### Minimum direct gaps across crystals that contain hafnium

Using SIESTA 5.4.2 with AM05, we obtained the minimum direct gaps of 10 crystals that contain hafnium, listed in the table below. Before these calculations, all structures were relaxed with a different method, r2SCAN. The mean atomic mass column is computed from the chemical formula alone.

| crystal | structure | mean atomic mass (u) | minimum direct gap (eV) |
|---|---|---|---|
| Ba2HfPbO6 | P4/mmm | 76 | 0.566 |
| HfSnS4 | Cm | 71 | 0.709 |
| HfSiC2 | P6_3mc | 58 | 1.082 |
| HfGeO4 | Pmmn | 53 | 1.133 |
| HfSn3O8 | C2/m | 55 | 1.793 |
| HfTiO4 | Pmmn | 48 | 2.258 |
| Hf3Si3N8 | R3 | 52 | 2.670 |
| ZrHf2O6 | P-3m1 | 60 | 3.622 |
| Mg4HfTiO8 | P222_1 | 32 | 3.627 |
| Hf2SiGeO8 | I-4 | 49 | 4.614 |

The minimum direct gap spans from 0.566 eV for Ba2HfPbO6 to 4.614 eV for Hf2SiGeO8. Crystals with a higher mean atomic mass mostly have a smaller minimum direct gap. An exception appears between ZrHf2O6 (mean atomic mass 60 u, minimum direct gap 3.622 eV) and HfGeO4 (mean atomic mass 53 u, minimum direct gap 1.133 eV). The mean atomic mass is higher for ZrHf2O6, but its minimum direct gap is larger.